**Crystals that contain tungsten: density and volume per atom**

The table below lists the density and volume per atom of 12 crystals that contain tungsten. All values were calculated with LDA in SIESTA.

```
crystal	density (g/cm³)	volume per atom (Å³)
TaNbW2Si8 (P-1)	8.78	13.7
KNbCdWO6 (F-43m)	7.23	12.0
Ba2ZnWO6 (Fm-3m)	7.97	12.9
TaW3Mo2 (Cm)	16.42	15.6
TiWN2 (Pmm2)	11.28	9.6
AlCuW2O8 (P2)	8.07	10.1
W4TeSe4S3 (Cm)	9.04	19.5
NbW4 (C2/m)	17.47	15.7
HfW3Mo2N6 (P-3m1)	13.95	10.0
HfTa2WC4 (R3m)	14.81	10.8
HfW3Mo2N6 (C2/m)	13.94	10.0
WMoTe4 (Pmn2_1)	8.89	24.6
```

Within this set of crystals, the density and the volume per atom showed no clear connection. The density of each crystal equalled its mean atomic mass over its volume per atom, where a mass in u divided by a volume in Å³, times 1.6605, gave the value in g/cm³. A mean density of 7.76 g/cm³ was found for the 3 crystals that contain oxygen, and one of 12.73 g/cm³ for the rest. The crystals TaNbW2Si8 and WMoTe4 had nearly the same density (8.78 g/cm³ and 8.89 g/cm³) but clearly different values of volume per atom (13.7 Å³ and 24.6 Å³). Among these crystals, KNbCdWO6 had the lowest density (7.23 g/cm³) and NbW4 the highest (17.47 g/cm³).